Values for volume per atom and density of states near the Fermi level of 6 crystals of space group R3m come from PBE+D3(BJ) calculations run in CP2K 2026.2. Only the mean atomic mass is not a calculated value. It follows from the formula.

| crystal | volume per atom (Å³) | DOS within 0.2 eV of the Fermi level (states/eV per atom) | mean atomic mass (u) |
|---|---|---|---|
| GaInTeSe2 | 24.95 | 0.3 | 94.02 |
| Si3C | 14.21 | 0.2 | 24.07 |
| SnPbNCl | 21.98 | 0.2 | 93.84 |
| Cu2HN | 9.61 | 0.2 | 35.53 |
| InBSbN | 17.48 | 0.1 | 65.35 |
| Ga2PN | 15.81 | 0.1 | 46.11 |

GaInTeSe2 tops the table in volume per atom with 24.95 Å³, while Cu2HN sits at the bottom with 9.61 Å³. The volume per atom and the mean atomic mass tend to move together: larger volume per atom, higher mean atomic mass. Si3C breaks the pattern relative to Cu2HN, with a larger volume per atom (14.21 Å³ vs 9.61 Å³) but a lower mean atomic mass (24.07 u vs 35.53 u).